### Crystals that contain antimony: calculated formation energy, volume per atom and density

Calculations with r2SCAN in VASP were carried out for 10 crystals that contain antimony, and the resulting formation energy, volume per atom and density are collected below.

\begin{tabular}{lrrr}
\hline
crystal & formation energy (eV/atom) & volume per atom (Å³) & density (g/cm³) \\
\hline
BaSbO3 (C2/m) & -2.27 & 15.21 & 6.7 \\
Y3Sc3FeSbP (Pm) & -0.65 & 22.78 & 4.9 \\
Ga2In2SbAs3 (Pmm2) & -0.34 & 27.09 & 5.5 \\
Al3In3Sb5As (Pmm2) & -0.27 & 31.03 & 4.9 \\
GaIn3Sb3P (Amm2) & -0.25 & 31.10 & 5.4 \\
AgSbS2 (R-3m) & -0.20 & 21.21 & 5.8 \\
AlIn2SbP2 (P-3m1) & -0.12 & 21.49 & 5.7 \\
Ge3Sb2Te3Se3 (Cm) & -0.10 & 29.14 & 5.6 \\
Al3Sb2As (Cmcm) & -0.08 & 21.65 & 5.1 \\
VSb3N5 (Cm) & 0.22 & 15.62 & 5.7 \\
\hline
\end{tabular}

- The 3 crystals that contain arsenic have a mean density of 5.2 g/cm³, the others one of 5.7 g/cm³.
- On the whole, the volume per atom is smaller where the density is higher, although the tendency is not strict.
- An exception is seen for Ge3Sb2Te3Se3 and Al3Sb2As: Ge3Sb2Te3Se3 has the higher density of the two (5.6 g/cm³ against 5.1 g/cm³), yet its volume per atom is larger (29.14 Å³ against 21.65 Å³).
- Although more volume per atom is taken up in Ge3Sb2Te3Se3, its density is higher than that of Al3Sb2As. The mean atomic mass is larger (98 u against 67 u), and since density is mass over volume per atom, this accounts for the difference.

Whether each of these crystals can actually be made is not established by such calculations, and some exist only on paper.